**A comparison of point defects in crystals that contain germanium by maximum shift of a host atom and outward shift of the neighbours**

In the table I have put together the maximum shift of a host atom and outward shift of the neighbours of 7 point defects in crystals that contain germanium. I calculated every value myself in LAMMPS at the Tersoff level.

```
crystal  crystal structure                                                                                         defect  max. shift of a host atom (Å)  mean outward shift of neighbours (Å)
SiGe11                  Cm                                            Si-on-Ge antisite (site 11 of 11), cell of 24 atoms                          0.031                                 −0.03
SiGe3                 P3m1                                                            Ge-on-Si antisite, cell of 36 atoms                          0.033                                  0.03
Si7Ge                   R3                                              Ge-on-Si antisite (site 1 of 3), cell of 32 atoms                          0.044                                  0.04
SiGe                  Iba2                                                            Ge-on-Si antisite, cell of 32 atoms                          0.047                                  0.04
Si5Ge                   Cm                                             Ge-on-Si antisite (site 5 of 10), cell of 36 atoms                          0.054                                  0.04
SiGe7                 P3m1                                                     Ge vacancy (site 2 of 7), cell of 31 atoms                          0.112                                  0.09
SiGe2                 C2/m  Ge vacancy (next to 3 Ge and 1 Si), +0.5% biaxial strain in the (001) plane, cell of 35 atoms                          0.203                                  0.15
```

The maximum shift of a host atom ranges from 0.031 Å for the Si-on-Ge antisite in SiGe11 to 0.203 Å for the Ge vacancy in SiGe2. There is a rough trend in the table. The crystals with a larger outward shift of the neighbours usually also have a larger maximum shift of a host atom.